Calculations with PBEsol in VASP were carried out for 8 crystals of three elements. The table gives the resulting basal-plane Drude plasma energy, mean nearest-neighbour distance and elastic constant C13.

```
crystal   structure  basal-plane Drude plasma energy (eV)  mean nearest-neighbour distance (Å)  C13 (GPa)
BaCdPt        P-6m2                                   4.1                                2.963       31.4
InCuAg2      I4/mmm                                   8.6                                2.833      101.0
InCu2Au      P4/mmm                                   8.6                                2.722      129.8
SrGa2Pt3     P6/mmm                                   3.2                                2.676      105.6
CaPd2Ge2     I4/mmm                                   5.2                                2.642       89.5
Zr2HfN3       P-3m1                                   8.4                                2.251      190.8
TiTa3N2        P3m1                                   4.8                                2.136      191.3
PtGeO2         R-3m                                   5.0                                2.033      143.3
```

The elastic constant C13 ranges from 31.4 GPa for BaCdPt to 191.3 GPa for TiTa3N2. Crystals with a larger mean nearest-neighbour distance tend to have a lower elastic constant C13. The tendency does not hold for InCu2Au and CaPd2Ge2. Although the mean nearest-neighbour distance of InCu2Au is larger (2.722 Å, compared with 2.642 Å), its elastic constant C13 of 129.8 GPa is higher than the 89.5 GPa of CaPd2Ge2.